This table gives calculated values of density and mean nearest-neighbour distance for 9 crystals that contain arsenic. The calculations were done with PBEsol in Quantum ESPRESSO. The mean atomic mass is fixed by the formula alone, so it does not depend on the calculations.

```
crystal	structure	mean atomic mass (u)	density (g/cm³)	mean nearest-neighbour distance (Å)
Ag6SbAsO8	P23	60.74	6.9	2.0105
GaIn2AsN2	Imm2	67.05	6.4	2.1062
InB2As3	P3m1	60.20	5.6	2.1604
Al2GaInAs2P2	Cm	56.29	4.1	2.4258
TiOsAs	P31m	104.34	11.6	2.5315
TiWAs2	Imm2	95.39	9.8	2.5375
In5As3P2	C2	86.08	5.3	2.5745
In2SbAs	Cm	106.58	5.7	2.6827
Mg2AsBr	P-6m2	50.86	3.3	2.6979
```

There is a tendency here: the higher the mean atomic mass, the higher the density. It does not hold for every pair. Not every pair follows this. The density of In5As3P2 (5.3 g/cm³) is lower than that of Ag6SbAsO8 (6.9 g/cm³), even though In5As3P2 has a higher mean atomic mass, 86.08 u against 60.74 u. In5As3P2 is the less dense of the two even though its atoms are heavier. The reason is that they take up more room: a volume per atom of 27.03 Å³ against 14.61 Å³ for Ag6SbAsO8. Since density is mean atomic mass over volume per atom, the extra room outweighs the extra mass. Of the crystals in the table, TiOsAs has the highest density, at 11.6 g/cm³, and Mg2AsBr has the lowest, at 3.3 g/cm³. Among the crystals in the table, 5 contain indium. Their mean density is 5.4 g/cm³, whereas the mean for the others is 7.9 g/cm³.